## Results for crystals that contain palladium: density and mean nearest-neighbour distance

We calculated the density and mean nearest-neighbour distance of 6 crystals that contain palladium with PBEsol, using VASP, and collect the values below.

\begin{tabular}{lrr}
\hline
crystal & density (g/cm³) & mean nearest-neighbour distance (Å) \\
\hline
NiPd3Si8 (Pmmm) & 5.50 & 2.4057 \\
BaPd2SbP (Cmm2) & 7.40 & 2.6779 \\
In3Ni2Au3Pd4 (P3m1) & 12.94 & 2.6519 \\
Au3Pd5 (I4/mmm) & 15.13 & 2.7853 \\
LaPd2 (P6/mmm) & 8.97 & 2.7901 \\
PdSi (I4/mcm) & 5.80 & 2.4255 \\
\hline
\end{tabular}

Crystals with a higher density mostly have a larger mean nearest-neighbour distance as well. Compare In3Ni2Au3Pd4 and BaPd2SbP: the density is 12.94 g/cm³ for In3Ni2Au3Pd4 and 7.40 g/cm³ for BaPd2SbP, while the mean nearest-neighbour distance is 2.6519 Å and 2.6779 Å. Against the tendency, the mean nearest-neighbour distance of In3Ni2Au3Pd4 is smaller. Of all entries, Au3Pd5 has the highest density, 15.13 g/cm³, and NiPd3Si8 the lowest, 5.50 g/cm³.